A table of net spin moment per atom and product of resistivity and mean free path for crystals of space group P4/mmm

Using PBE as implemented in VASP 6.6.1, we computed the net spin moment per atom and product of resistivity and mean free path of 8 crystals of space group P4/mmm, and the table shows them side by side.

\begin{tabular}{lrr}
\hline
crystal & net moment per atom (μB) & resistivity × mean free path (×10⁻¹⁶ Ω m²) \\
\hline
FeCo2Ni & 1.628 & 6.8 \\
NiAu & 0.173 & 6.9 \\
TiMo & 0.123 & 5.7 \\
Co2NiPt & 1.159 & 6.4 \\
Ti2AlCo & 0.140 & 10.7 \\
TiTaAg2 & 0.191 & 7.9 \\
Co2PdPt & 1.137 & 6.7 \\
CoPd & 1.110 & 6.5 \\
\hline
\end{tabular}

- Across the table, net spin moments per atom run from 0.123 μB for TiMo to 1.628 μB for FeCo2Ni.
- In this table, net spin moment per atom and product of resistivity and mean free path show no clear relation.
- The 3 crystals that contain titanium have a mean net spin moment per atom of 0.151 μB, against 1.041 μB for the rest.